### Calculated formation energy, maximum zone-centre phonon frequency without LO shift, minimum optical phonon frequency and lattice parameter a of crystals of space group P3m1 that contain tellurium

In the following table, 9 crystals of space group P3m1 that contain tellurium are compared by their formation energy, maximum zone-centre phonon frequency without LO shift, minimum optical phonon frequency and lattice parameter a, as calculated with SevenNet-l3i5 in SevenNet 0.13.0.

```
crystal,formation energy (eV/atom),"max. phonon at Γ, no LO shift (cm⁻¹)",min. optical phonon at Γ (cm⁻¹),a (Å)
ZnSnTeSe,-0.3602,192.4,20.1,4.1361
Mg2Mn2Te3Se,-0.5043,228.6,17.3,4.1474
MgZnTe2,-0.6687,229.8,40.1,4.4806
Mn2HgTe2Se,-0.2035,183.1,24.5,4.4927
Mg4Te3Se,-0.9590,275.4,32.4,4.5169
ZnCdTe2,-0.4537,158.2,32.6,4.5179
HgZnTe2,-0.2982,148.7,27.3,4.5302
CdPbTe2,-0.3500,135.3,14.2,4.7037
HgPbTe2,-0.2022,119.6,13.0,4.7387
```

There is a general tendency for the maximum zone-centre phonon frequency without LO shift to be lower when the lattice parameter a is larger. Compared with ZnSnTeSe, Mg4Te3Se has a larger lattice parameter a (4.5169 Å versus 4.1361 Å) but a higher maximum zone-centre phonon frequency without LO shift (275.4 cm⁻¹ versus 192.4 cm⁻¹), contrary to the general pattern. A mean lattice parameter a of 4.3233 Å is found for the 4 crystals that contain selenium, against 4.5942 Å for all others in the table. In terms of lattice parameter a, Mg4Te3Se (4.5169 Å) and HgZnTe2 (4.5302 Å) are almost indistinguishable. Their maximum zone-centre phonon frequency without LO shift, however, is 275.4 cm⁻¹ and 148.7 cm⁻¹ respectively. The largest lattice parameter a belongs to HgPbTe2 (4.7387 Å), the smallest to ZnSnTeSe (4.1361 Å).